We calculated the effective electron mass, formation energy, volume per atom and minimum direct gap of 11 crystals that contain lanthanum with LDA as implemented in VASP, and the values are collected in the table.

| crystal | structure | electron mass (mₑ) | formation energy (eV/atom) | volume per atom (Å³) | minimum direct gap (eV) |
|---|---|---|---|---|---|
| LiLaI4 | Pmc2_1 | 1.7 | −1.713 | 35.748 | 2.171 |
| BaLa2HfO6 | P2_1/c | 0.7 | −3.676 | 15.604 | 3.745 |
| La2YScO6 | Cm | 1.6 | −3.799 | 13.630 | 3.462 |
| KLaZr2O6 | P4/mmm | 0.5 | −3.596 | 13.612 | 3.141 |
| KLaSn2O6 | P4/mmm | 0.2 | −2.522 | 13.052 | 2.324 |
| LaAlO3 | P3m1 | 0.4 | −3.150 | 12.608 | 2.793 |
| La2YAlO6 | C2/m | 1.2 | −3.758 | 12.552 | 4.248 |
| KLaTi2O6 | P4/mmm | 0.6 | −3.497 | 11.494 | 1.992 |
| LaAlO3 | cubic perovskite | 0.5 | −3.783 | 10.487 | 3.545 |
| LaYAl2O6 | R32 | 1.2 | −3.768 | 10.210 | 4.536 |
| LaLuAl2O6 | R32 | 1.6 | −3.762 | 10.069 | 4.940 |

The formation energy was highest for LiLaI4 (−1.713 eV/atom) and lowest for La2YScO6 (−3.799 eV/atom). A tendency was seen for the minimum direct gap to be smaller in crystals with a higher formation energy. For La2YAlO6 and La2YScO6, the relation was reversed: La2YAlO6 had the higher formation energy (−3.758 eV/atom, compared with −3.799 eV/atom), yet its minimum direct gap (4.248 eV) was larger than that of La2YScO6 (3.462 eV). KLaSn2O6 and KLaTi2O6 were also an exception: KLaSn2O6 had the higher formation energy (−2.522 eV/atom against −3.497 eV/atom), yet its minimum direct gap was larger than that of KLaTi2O6 (2.324 eV against 1.992 eV). With −3.783 eV/atom and −3.762 eV/atom, LaAlO3 (cubic perovskite) and LaLuAl2O6 hardly differed in formation energy. Their minimum direct gap, however, was 3.545 eV and 4.940 eV.